Ionisation energy, surface energy, minimum direct gap and mean nearest-neighbour distance for a set of films with (010) faces

All values in the table below are results of calculations with PBEsol in Quantum ESPRESSO 7.5. They give the ionisation energy, surface energy, minimum direct gap and mean nearest-neighbour distance of 13 films with (010) faces.

| crystal | crystal structure | film | ionisation energy (eV) | surface energy (J/m²) | minimum direct gap (eV) | mean nearest-neighbour distance (Å) |
|---|---|---|---|---|---|---|
| Ga2In2SbAs3(010) | Cm | 6.3 Å | 4.883 | 0.518 | 0.486 | 2.5330 |
| ScAl5N6(010) | C2/m | 13.2 Å | 4.686 | 3.569 | 0.892 | 1.9787 |
| HfSnS4(010) | Pc | 6.3 Å | 6.180 | 0.466 | 0.910 | 2.4467 |
| AlIn2P3(010) | Imm2 | 6.1 Å | 5.259 | 0.790 | 0.934 | 2.4380 |
| YIn2Cu3O6(010) | C2/m | 5.1 Å | 4.794 | 0.936 | 0.958 | 1.8783 |
| MgCd3Se2S2(010) | Cm | 10.5 Å | 5.952 | 0.417 | 1.691 | 2.4914 |
| MgSnO2(010) | P2_1/m | 3.5 Å | 4.773 | 0.771 | 1.777 | 2.0027 |
| Mg2CdO3(010) | Immm | 8.9 Å | 5.019 | 0.746 | 1.844 | 2.1409 |
| Al2GaN3(010) | Imm2 | 18.7 Å | 5.690 | 2.431 | 2.577 | 1.8804 |
| YTlBr4(010) | Cmmm | 15.7 Å | 6.415 | 0.032 | 2.794 | 2.8347 |
| Li2AgCl3(010) | Immm | 5.2 Å | 6.003 | 0.158 | 3.189 | 2.4938 |
| ZrHfO4(010) | Pc | 5.2 Å | 7.343 | 1.316 | 3.956 | 1.9965 |
| KClO3(010) | P2_1/m | 5.6 Å | 6.908 | 0.172 | 5.641 | 1.7310 |

A larger minimum direct gap goes, as a rule, with a higher ionisation energy. An exception is Mg2CdO3(010) compared with HfSnS4(010). Although Mg2CdO3(010) has the larger minimum direct gap, 1.844 eV against 0.910 eV, its ionisation energy of 5.019 eV is lower than the 6.180 eV of HfSnS4(010). The ionisation energy ranges from 4.686 eV for ScAl5N6(010) to 7.343 eV for ZrHfO4(010).